## Calculated band gaps for crystals of space group R3m that contain lead

Below are the band gaps of 12 crystals of space group R3m that contain lead. We calculated them with PBE, using ABINIT. Bear in mind that the mean atomic mass is not a computed value. The formula fixes it.

<table>
<tr><th>crystal</th><th>mean atomic mass (u)</th><th>band gap (eV)</th></tr>
<tr><td>Si9Pb</td><td>46.0</td><td>0.00</td></tr>
<tr><td>ZrTiPb2O6</td><td>64.9</td><td>2.72</td></tr>
<tr><td>TiSnPb2O6</td><td>67.7</td><td>2.57</td></tr>
<tr><td>PbZrO3</td><td>69.3</td><td>3.10</td></tr>
<tr><td>RuPbO3</td><td>71.3</td><td>0.00</td></tr>
<tr><td>HfTiPb2O6</td><td>73.7</td><td>2.69</td></tr>
<tr><td>GePbC2</td><td>76.0</td><td>0.00</td></tr>
<tr><td>Pb2ClF3</td><td>84.5</td><td>3.96</td></tr>
<tr><td>MgPbSeS</td><td>85.6</td><td>0.84</td></tr>
<tr><td>HfPbO3</td><td>86.7</td><td>3.03</td></tr>
<tr><td>BePbAs2</td><td>91.5</td><td>0.00</td></tr>
<tr><td>SiPb3</td><td>162.4</td><td>0.00</td></tr>
</table>

For the 6 crystals that contain oxygen, the band gap averages 2.35 eV. For all the others it averages 0.80 eV. The band gap says little about the mean atomic mass here. The two do not follow each other in any clear way. With PBE, calculated band gaps tend to fall below measured values.